The table lists maximum shift of a host atom, outward shift of the neighbours and defect formation energy for 11 point defects in crystals that contain tin. All values were calculated with MACE-MPA-0 in MACE.

```
crystal      crystal structure                                                      defect  max. shift of a host atom (Å)  mean outward shift of neighbours (Å)  defect formation energy (eV)
SiGeSnN4                  Imma                                Sn vacancy, cell of 27 atoms                           0.49                                 0.220                           5.1
Si3GeSn4O16               Imm2                   O vacancy (site 6 of 8), cell of 23 atoms                           0.62                                 0.051                           4.2
Cd6SnO8                  Fm-3m                   O vacancy (5-fold site), cell of 29 atoms                           0.06                                 0.045                           3.6
AuSn                 NiAs type                                Sn vacancy, cell of 31 atoms                           0.13                                 0.040                           0.7
SnPbSeS                    R3m                         Sn-on-Se antisite, cell of 28 atoms                           0.11                                 0.021                           1.9
Cu2ZnSnS4                  I-4                                Sn vacancy, cell of 31 atoms                           0.14                                -0.034                           3.0
GeSnC2                       –  C vacancy (next to 2 Ge and 1 Sn), sheet, cell of 31 atoms                           0.24                                -0.042                          -0.5
Nb4Sn3                  I4/mmm                 Sn vacancy (14-fold site), cell of 34 atoms                           0.14                                -0.043                           1.5
Si2Ge3Sn                  P3m1                         Ge-on-Sn antisite, cell of 24 atoms                           0.14                                -0.125                          -0.2
Ba2ZrSnO6                 I4/m                         Zr-on-Ba antisite, cell of 30 atoms                           1.59                                -0.137                           1.8
Si3GeSnC3                 P3m1                         Si-on-Sn antisite, cell of 32 atoms                           0.27                                -0.217                          -1.9
```

As a rule, the entries with a higher defect formation energy are also those with a larger outward shift of the neighbours. Compare the Zr-on-Ba antisite in Ba2ZrSnO6 with the C vacancy in GeSnC2. The Zr-on-Ba antisite in Ba2ZrSnO6 has the higher defect formation energy, 1.8 eV against -0.5 eV, and still its outward shift of the neighbours of -0.137 Å is smaller than the -0.042 Å of the C vacancy in GeSnC2. The outward shift of the neighbours is largest for the Sn vacancy in SiGeSnN4 and smallest for the Si-on-Sn antisite in Si3GeSnC3, at 0.220 Å and -0.217 Å respectively.

These are neutral defects, and their energies take the pure elements as the source and sink of atoms.